Overview of maximum atomic spin moment and maximum gap near the Fermi level for point defects in crystals that contain boron

Here we collect 8 point defects in crystals that contain boron and their maximum atomic spin moment and maximum gap near the Fermi level. Every value was calculated with PBEsol, using Quantum ESPRESSO 7.5. We relaxed the structures with PBE first and then ran the calculations on them.

```
crystal	crystal structure	defect	max. spin moment of an atom (μB)	max. gap near the Fermi level (eV)
NbBO4	I4_1/amd	Nb vacancy, cell of 35 atoms	0.433	1.73
ScBO3	R-3c	Ge-doped, cell of 40 atoms	0.126	2.43
BPO4	I-4	B interstitial, cell of 31 atoms	0.223	2.55
Na3BN2	P2_1/c	Hg-doped, cell of 24 atoms	0.362	0.95
AlBO3	R-3c	Ge-doped, cell of 40 atoms	0.140	3.25
CsBe2BO3F2	R32	B vacancy, cell of 35 atoms	0.651	4.57
AlBN2	–	N vacancy (next to 2 B), sheet, cell of 31 atoms	0.071	1.39
KBe2BO3F2	R32	Ge-doped, cell of 36 atoms	0.098	3.47
```

The largest maximum atomic spin moment in the table belongs to the B vacancy in CsBe2BO3F2 (0.651 μB), the smallest maximum atomic spin moment to the N vacancy in AlBN2 (0.071 μB). Sorting by maximum atomic spin moment does not bring the maximum gap near the Fermi level into any recognisable order.